# Table of defect formation energy and maximum shift of a host atom for gallium vacancies in crystals that contain phosphorus

The table lists the defect formation energy and maximum shift of a host atom of 19 gallium vacancies in crystals that contain phosphorus, as calculated with PET-OMat-S in UPET.

```
crystal      crystal structure                                                defect  defect formation energy (eV)  max. shift of a host atom (Å)
Ga5InAs5P                 P3m1            Ga vacancy (site 5 of 5), cell of 35 atoms                          1.79                          2.184
Ba2GaSnP                P2_1/m                          Ga vacancy, cell of 29 atoms                          1.10                          1.921
Ga4In2Sb5P                  Pm            Ga vacancy (site 4 of 4), cell of 23 atoms                          2.15                          0.554
GaP                       R-3m                          Ga vacancy, cell of 27 atoms                          2.59                          0.478
Ga6Sb2As3P                P3m1            Ga vacancy (site 2 of 6), cell of 35 atoms                          1.41                          0.437
Ga3SbAsP                  P3m1  Ga vacancy (next to 3 As and 1 Sb), cell of 23 atoms                          2.31                          0.420
Ga2In2AsP3                 R3m            Ga vacancy (next to 4 P), cell of 31 atoms                          3.69                          0.404
Ga2InAsP2                 Imm2                          Ga vacancy, cell of 29 atoms                          3.63                          0.370
Ga6PN5                    P3m1            Ga vacancy (site 6 of 6), cell of 35 atoms                          4.69                          0.304
Al3Ga3As4P2               P3m1            Ga vacancy (site 1 of 3), cell of 35 atoms                          3.12                          0.294
AlGa4As4P                   Cm            Ga vacancy (site 1 of 4), cell of 29 atoms                          3.22                          0.242
AlGa3InP5                  R3m            Ga vacancy (site 1 of 3), cell of 39 atoms                          4.03                          0.227
Ga6SbAs2P3                P3m1            Ga vacancy (next to 4 P), cell of 35 atoms                          3.63                          0.221
GaIn3P4                  P-43m                          Ga vacancy, cell of 31 atoms                          4.31                          0.216
Al2Ga4SbP5                  Cm            Ga vacancy (site 2 of 4), cell of 23 atoms                          3.68                          0.176
AlGa5Sb3P3                P3m1            Ga vacancy (site 4 of 5), cell of 35 atoms                          3.23                          0.142
Ga5InP6                   Pmm2            Ga vacancy (site 2 of 3), cell of 23 atoms                          4.24                          0.140
GaAlP2                   P-4m2            Ga vacancy (site 2 of 2), cell of 23 atoms                          4.35                          0.092
AlGa3In2P6                P3m1            Ga vacancy (site 2 of 3), cell of 35 atoms                          4.19                          0.078
```

The maximum shift of a host atom ranges from 0.078 Å for the Ga vacancy in AlGa3In2P6 to 2.184 Å for the Ga vacancy in Ga5InAs5P. Crystals with a higher defect formation energy tend to have a smaller maximum shift of a host atom. The Ga vacancy in Ga6PN5 does not follow this tendency. Compared with the Ga vacancy in AlGa5Sb3P3, it has the higher defect formation energy (4.69 eV against 3.23 eV), but the larger maximum shift of a host atom (0.304 Å against 0.142 Å).